Calculated mean nearest-neighbour distance, formation energy and density of states near the Fermi level across crystals that contain caesium

For 18 crystals that contain caesium, the mean nearest-neighbour distance, formation energy and density of states near the Fermi level listed here were calculated with PBEsol, using VASP.

```
crystal,mean nearest-neighbour distance (Å),formation energy (eV/atom),DOS within 0.2 eV of the Fermi level (states/eV per atom)
CsGaTc2O6 (P4/mmm),1.97,-1.451,0.674
CsGaRe2O6 (P4/mmm),1.99,-1.352,0.582
Cs2AlAgH6 (Fm-3m),2.10,-0.099,0.040
CsGaTeO (Pmm2),2.37,-1.016,0.188
CsYNi4As4 (C2/m),2.46,-0.528,0.615
CsLaNi4As4 (C2/m),2.50,-0.523,0.672
CsRe2P2 (I4/mmm),2.65,-0.236,0.723
Cs2PtSn2S4 (Fmmm),2.68,-0.589,0.634
CsLaTi2Se6 (P-6m2),2.72,-1.263,0.366
CsRbAgAuCl6 (F-43m),2.73,-1.094,0.215
Cs2ScTlCl6 (P4/mmm),2.80,-1.773,0.158
Cs2TlAgCl6 (P4/mmm),2.81,-1.260,0.134
CsSc2P2 (I4/mmm),2.86,-0.975,0.650
Cs2HfTiBr6 (P-3m1),2.88,-1.513,0.329
Cs2ZrHfBr6 (P-3m1),2.92,-1.510,0.567
CsLaTi2Te6 (P-6m2),2.93,-0.846,0.527
CsKCa2P2 (Pmmm),3.06,-0.561,0.313
Cs2AuAsI6 (P4/mmm),3.07,-0.878,0.276
```

No clear connection between the density of states near the Fermi level and the mean nearest-neighbour distance appears in these data.